Calculated electron affinity, ionisation energy and minimum direct gap of films that contain gallium

This table gives calculated values, not measured ones: the electron affinity, ionisation energy and minimum direct gap of 13 films that contain gallium, obtained with LDA in Quantum ESPRESSO 7.5. Before these calculations, we relax all crystal structures with PBE.

| crystal | crystal structure | film | electron affinity (eV) | ionisation energy (eV) | minimum direct gap (eV) |
|---|---|---|---|---|---|
| GaIn2Sb3(100) | I-4m2 | 9.2 Å | 4.345 | 4.745 | 0.400 |
| Al2GaP2N(100) | I-4m2 | 7.3 Å | 4.416 | 5.183 | 0.767 |
| AlGaInAs3(11-20) | P3m1 | 10.4 Å | 4.399 | 5.235 | 0.836 |
| GaInSb2(11-20) | P3m1 | 9.1 Å | 4.112 | 4.985 | 0.885 |
| GaInN2(110) | I-42d | 6.8 Å | 4.968 | 5.742 | 1.034 |
| GaInAsP(11-20) | R3m | 8.3 Å | 4.259 | 5.309 | 1.050 |
| AgGaS2(110) | I-42d | 8.2 Å | 4.737 | 6.193 | 1.526 |
| GaAlP2(11-20) | P3m1 | 9.7 Å | 4.251 | 5.794 | 1.792 |
| Ga2SiGeO7(010) | Cm | 12.2 Å | 5.727 | 7.580 | 1.969 |
| Sc2GaN3(10-10) | P-3m1 | 5.5 Å | 3.733 | 5.680 | 2.102 |
| GaAlN2(11-20) | P3m1 | 9.5 Å | 3.924 | 6.136 | 2.212 |
| Ga2O3(0001) | R-3c | 6.8 Å | 4.642 | 7.431 | 2.874 |
| GaPO4(100) | I-4 | 10.0 Å | 5.696 | 8.707 | 3.022 |

The minimum direct gap ranges from 0.400 eV for GaIn2Sb3(100) to 3.022 eV for GaPO4(100). The table shows a tendency for the ionisation energy to increase along with the minimum direct gap. Sc2GaN3(10-10) departs from this tendency: its minimum direct gap is larger than that of AgGaS2(110) (2.102 eV against 1.526 eV), yet its ionisation energy is lower (5.680 eV against 6.193 eV). Among the 3 crystals that contain oxygen, the mean minimum direct gap is 2.622 eV, against 1.260 eV for all other entries.